# Mean nearest-neighbour distance, Debye temperature, elastic constant C13 and shear modulus of crystals of space group P-6m2

This table records the mean nearest-neighbour distance, Debye temperature, elastic constant C13 and shear modulus obtained for 13 crystals of space group P-6m2. All values were calculated with PBE in the unnamed plane-wave code.

| crystal | mean nearest-neighbour distance (Å) | elastic Debye temperature (K) | C13 (GPa) | shear modulus (GPa) |
|---|---|---|---|---|
| SiC | 1.768 | 1066 | 29.9 | 157.92 |
| ScGaIn2O6 | 2.057 | 477 | 101.5 | 64.30 |
| Pd2BiAs | 2.717 | 144 | 94.7 | 13.55 |
| SiGe | 2.419 | 446 | 24.1 | 54.84 |
| La3ScGe3 | 2.975 | 236 | 40.4 | 26.60 |
| HfWSi2 | 2.618 | 349 | 156.7 | 75.49 |
| Al2InCuO4 | 1.960 | 577 | 54.4 | 83.24 |
| YGaIn2O6 | 2.103 | 387 | 90.6 | 45.00 |
| InCu2Sb | 2.627 | 246 | 47.6 | 30.67 |
| LuGaIn2O6 | 2.091 | 384 | 93.5 | 52.85 |
| ScAlBi2O6 | 2.064 | 357 | 118.9 | 45.70 |
| ScAlIn2O6 | 2.021 | 516 | 104.2 | 68.72 |
| Y2ScAlO6 | 2.026 | 576 | 118.0 | 73.55 |

- SiC had the highest shear modulus in the table (157.92 GPa), and Pd2BiAs had the lowest shear modulus (13.55 GPa).
- A higher Debye temperature generally went together with a higher shear modulus.
- SiGe was an exception when compared with HfWSi2. Its Debye temperature was higher, 446 K against 349 K, and yet its shear modulus was lower, 54.84 GPa against 75.49 GPa.
- Of the entries, 3 contain silicon. Their mean shear modulus was 96.08 GPa, compared with 50.42 GPa for the others.